### Computed values for films with (0001) faces: surface energy and mean nearest-neighbour distance

Below are the surface energy and mean nearest-neighbour distance of 11 films with (0001) faces. None of these numbers comes from experiment. They were all calculated in SevenNet at the SevenNet-l3i5 level.

| crystal | crystal structure | film | surface energy (J/m²) | mean nearest-neighbour distance (Å) |
|---|---|---|---|---|
| SiO2(0001) | P3_121 | 7.3 Å | 2.193 | 1.592 |
| Ce2O3(0001) | P-3m1 | 5.9 Å | 0.627 | 2.360 |
| WSiGe(0001) | P3_212 | 8.9 Å | 1.236 | 2.531 |
| GaInO3(0001) | R-3 | 9.4 Å | 0.958 | 2.007 |
| Nb3Te4(0001) | P6_3/m | 7.2 Å | 0.585 | 2.745 |
| Ta2Co9Mo(0001) | R-3m | 12.3 Å | 2.163 | 2.485 |
| AlGaO3(0001) | R-3 | 4.4 Å | 0.989 | 1.821 |
| Na3Bi(0001) | P6_3/mmc | 9.6 Å | 0.202 | 3.162 |
| Ga2InAu2(0001) | P6_3/mmc | 12.8 Å | 0.581 | 2.664 |
| LuOF(0001) | R-3m | 6.2 Å | 1.116 | 2.246 |
| MgTiO3(0001) | R-3 | 18.7 Å | 1.580 | 1.892 |

In this set, SiO2(0001) has the highest surface energy: 2.193 J/m². Na3Bi(0001) lies at the other end, with 0.202 J/m². The mean nearest-neighbour distance and the surface energy tend to move in opposite directions in this table. A crystal with a larger mean nearest-neighbour distance will most often have a lower surface energy. A few may break the pattern. Here is a case that breaks the rule. Ta2Co9Mo(0001) has a mean nearest-neighbour distance of 2.485 Å, AlGaO3(0001) one of 1.821 Å. So the mean nearest-neighbour distance is larger for Ta2Co9Mo(0001). Its surface energy is 2.163 J/m², though, and that is higher than 0.989 J/m² for AlGaO3(0001). Look at one pair: WSiGe(0001) and Ta2Co9Mo(0001). The mean nearest-neighbour distance hardly differs (2.531 Å, 2.485 Å). The surface energy differs a good deal (1.236 J/m², 2.163 J/m²).